# Calculated change in volume per atom and distance to the site's neighbours for point defects in crystals that contain arsenic

For 15 point defects in crystals that contain arsenic, the table gives the change in volume per atom and distance to the site's neighbours as calculated with r2SCAN in the unnamed plane-wave code.

| crystal | crystal structure | defect | change in volume (%) | mean distance to neighbours (Å) |
|---|---|---|---|---|
| Ga2AsN | R3m | S-doped, cell of 28 atoms | −0.30 | 2.3614 |
| Al5GaAs3N3 | P3m1 | 5% Hg | 1.44 | 2.4450 |
| Tl3AsSe3 | R3m | Zn-doped, cell of 28 atoms | −0.65 | 2.4473 |
| AlGa2As2N | Pm | Cd-doped, cell of 24 atoms | 1.23 | 2.4974 |
| Nb6AsP5 | C2 | Ti-doped, cell of 60 atoms | −0.12 | 2.5304 |
| CaCuAs | P6_3/mmc | Te-doped, cell of 24 atoms | 2.73 | 2.5562 |
| SrCuAs | P6_3/mmc | 6.25% Sn | 1.29 | 2.5591 |
| Ga2AsP | P-4m2 | 25% Hg | 4.98 | 2.5809 |
| Ga7Sb4As3 | Cm | 7.14% Ge | 1.11 | 2.5868 |
| GaInAs2 | P3m1 | Sn-doped, cell of 32 atoms | 0.78 | 2.6397 |
| AlAs | rock salt | Se-doped, cell of 54 atoms | 0.24 | 2.7048 |
| Ga4In2Sb5As | Pm | 20% Sn | −0.58 | 2.7495 |
| Sn4As3 | R-3m | Si-doped, cell of 28 atoms | −1.04 | 2.8094 |
| Ba2MgAs2 | Cmc2_1 | Rb-doped, cell of 30 atoms | 0.22 | 3.4285 |
| Rb3As | P6_3/mmc | Ge-doped, cell of 24 atoms | 2.14 | 3.8356 |

Ge-doped Rb3As has the largest distance to the site's neighbours in the table, 3.8356 Å, and S-doped Ga2AsN has the smallest distance to the site's neighbours, 2.3614 Å. Here the change in volume per atom gives no clear guide to the distance to the site's neighbours.